Calculations with PBE in GPAW 26.7.0 gave the maximum shift of a host atom and outward shift of the neighbours of 10 point defects in crystals that contain silicon, which are listed in the table.

```
crystal	crystal structure	defect	max. shift of a host atom (Å)	mean outward shift of neighbours (Å)
Si5Ge3	R3m	Si-on-Ge antisite (site 3 of 3), cell of 32 atoms	0.044	0.0
Si9Ge	Cm	Ge-on-Si antisite (site 1 of 9), cell of 30 atoms	0.045	0.0
SiGe3	P3m1	Ge-on-Si antisite (site 1 of 3), cell of 36 atoms	0.049	0.0
LaRu2Si2	I4/mmm	Ru vacancy, cell of 24 atoms	0.120	-0.1
SiC4	R3m	C vacancy (site 1 of 8), cell of 39 atoms	0.256	0.2
Si6SnC	P-42m	C vacancy, cell of 31 atoms	0.407	0.0
Si7Ge5	Cm	Ge vacancy (site 2 of 5), cell of 23 atoms	0.412	-0.1
SiS2	I-42d	S vacancy, cell of 29 atoms	0.579	-0.3
Si3Ge2C	P3m1	C vacancy (4-fold site), cell of 35 atoms	1.655	-0.2
SiGe2Pb3	P3m1	Pb vacancy (next to 4 Ge), cell of 23 atoms	3.146	-0.9
```

A larger outward shift of the neighbours tended to go with a smaller maximum shift of a host atom in this table. An example that did not follow was the C vacancy in SiC4 against the Si-on-Ge antisite in Si5Ge3. The outward shift of the neighbours was 0.2 Å for the C vacancy in SiC4 and 0.0 Å for the Si-on-Ge antisite in Si5Ge3, yet the maximum shift of a host atom of the C vacancy in SiC4 (0.256 Å) was larger than that of the Si-on-Ge antisite in Si5Ge3 (0.044 Å). Of all entries, the Pb vacancy in SiGe2Pb3 had the largest maximum shift of a host atom, at 3.146 Å, and the Si-on-Ge antisite in Si5Ge3 the smallest, at 0.044 Å.